# Computed maximum gap near the Fermi level, substitution energy and change in volume per atom, oxygen-doped crystals that contain nitrogen

Calculated maximum gap near the Fermi level, substitution energy and change in volume per atom for 12 oxygen-doped crystals that contain nitrogen are tabulated here. Method: r2SCAN, program: VASP.

```
crystal     crystal structure                     defect  max. gap near the Fermi level (eV)  substitution energy (eV)  change in volume (%)
SiGe5N8                    Pm  O-doped, cell of 28 atoms                               2.200                    -0.149                  1.76
Si3Ge3N8                   R3  O-doped, cell of 28 atoms                               3.230                     0.856                  1.74
Sn3N4                    P31c  O-doped, cell of 28 atoms                               0.400                    -2.309                  1.46
Si5GeN8                    Cc  O-doped, cell of 28 atoms                               4.208                     1.448                  1.06
Al2GaIn3N6                 Cm  O-doped, cell of 24 atoms                               1.152                    -1.856                  0.77
InAlN2                   P3m1  O-doped, cell of 36 atoms                               1.040                    -1.342                  0.74
GaInN2                    R3m  O-doped, cell of 28 atoms                               0.474                    -2.109                  0.70
Sc3Ga2InN6                 Cm  O-doped, cell of 24 atoms                               1.807                    -2.171                  0.14
ScAlInN3                P-3m1  O-doped, cell of 48 atoms                               1.430                    -2.329                  0.02
Sc3Al2N5                 R-3m  O-doped, cell of 40 atoms                               0.977                    -2.634                 -0.17
Sc3InN4                  Pmmm  O-doped, cell of 32 atoms                               0.956                    -2.728                 -0.17
YN                  rock salt  O-doped, cell of 32 atoms                               0.640                    -3.174                 -0.52
```

Crystals with a higher substitution energy mostly have a larger change in volume per atom. O-doped InAlN2 and O-doped Sn3N4 run against this: O-doped InAlN2 has the higher substitution energy (-1.342 eV against -2.309 eV), yet its change in volume per atom is smaller, 0.74 % against 1.46 %. O-doped Si5GeN8 against O-doped SiGe5N8 breaks the tendency too. The substitution energy of O-doped Si5GeN8 is higher (1.448 eV vs. -0.149 eV), but its change in volume per atom, 1.06 %, is smaller than the 1.76 % of O-doped SiGe5N8. The change in volume per atom ranges from -0.52 % for O-doped YN to 1.76 % for O-doped SiGe5N8.

All defects are taken as neutral. Energies refer to exchange of atoms with the pure elements.